The table below lists the densities of states near the Fermi level of 9 crystals of space group P4/mmm, as calculated with LDA in SIESTA 5.4.2. The structures used here had previously been relaxed with r2SCAN. No calculation was needed for the mean atomic mass, which was derived from the formula of each crystal.

```
crystal    mean atomic mass (u)  DOS within 0.2 eV of the Fermi level (states/eV per atom)
Ba2TiVO6                     47                                                        0.3
Sr2TiVO6                     37                                                        0.3
TiTaNbAl5                    57                                                        0.4
NbCo6Mo                      68                                                        1.2
In4NiCu                      97                                                        0.4
Ta3NbMo4                    127                                                        0.7
TiRu5W4                     129                                                        0.9
Ca2TiVO6                     27                                                        0.3
Ba2NbBiO6                    67                                                        0.1
```

- The mean atomic mass and the density of states near the Fermi level generally rose together: a higher mean atomic mass mostly went with a higher density of states near the Fermi level.
- One exception was Ta3NbMo4, whose mean atomic mass of 127 u was higher than the 68 u of NbCo6Mo, while its density of states near the Fermi level, 0.7 states/eV per atom, was lower than that of NbCo6Mo, 1.2 states/eV per atom.
- A mean density of states near the Fermi level of 0.2 states/eV per atom was found for the 4 crystals that contain oxygen, against 0.7 states/eV per atom for the rest.
- The density of states near the Fermi level ranged from 0.1 states/eV per atom for Ba2NbBiO6 to 1.2 states/eV per atom for NbCo6Mo.